For 10 films with (100) faces that contain oxygen, the electron affinity, ionisation energy, minimum direct gap and mean nearest-neighbour distance were computed at the r2SCAN level in the unnamed plane-wave code and are listed here.

\begin{tabular}{lrrrrrr}
\hline
crystal & crystal structure & film & electron affinity (eV) & ionisation energy (eV) & minimum direct gap (eV) & mean nearest-neighbour distance (Å) \\
\hline
CdSO4(100) & Pmn2\_1 & 6.5 Å & 4.280 & 7.95 & 4.01 & 1.60 \\
BaSrCu2O3(100) & – & 13 Å, Sr at the surface & 1.984 & 3.92 & 2.13 & 1.97 \\
SnSiO4(100) & P-42\_1m & 9.1 Å & 4.965 & 7.72 & 2.75 & 1.75 \\
BiVO4(100) & I4\_1/amd & 3.7 Å & 4.042 & 7.72 & 3.68 & 1.79 \\
KLaHf2O6(100) & I-42m & 8.5 Å & 1.977 & 6.11 & 4.18 & 2.12 \\
TeO2(100) & P2\_12\_12\_1 & 4.3 Å & 2.257 & 6.27 & 4.02 & 1.89 \\
SiO2(100) & P4\_32\_12 & 12.6 Å & 3.863 & 7.02 & 3.16 & 1.58 \\
HfO2(100) & P4\_2/nmc & 5.4 Å & 1.839 & 4.94 & 3.10 & 2.06 \\
ZrTiO4(100) & Pmn2\_1 & 7.8 Å & 3.330 & 7.64 & 4.31 & 1.85 \\
ScPO4(100) & I-4 & 11.4 Å & 3.372 & 6.74 & 3.37 & 1.59 \\
\hline
\end{tabular}

At the top of the range for electron affinity was SnSiO4(100) with 4.965 eV. At the bottom was HfO2(100) with 1.839 eV. There was a general trend in the table for the electron affinity to be larger when the ionisation energy was higher. An exception to this was found in CdSO4(100) compared with SnSiO4(100): 7.95 eV against 7.72 eV for the ionisation energy, which is higher for CdSO4(100), but 4.280 eV against 4.965 eV for the electron affinity, which is smaller for CdSO4(100). SnSiO4(100) and ZrTiO4(100) were close in ionisation energy, at 7.72 eV and 7.64 eV, yet far apart in electron affinity, at 4.965 eV and 3.330 eV.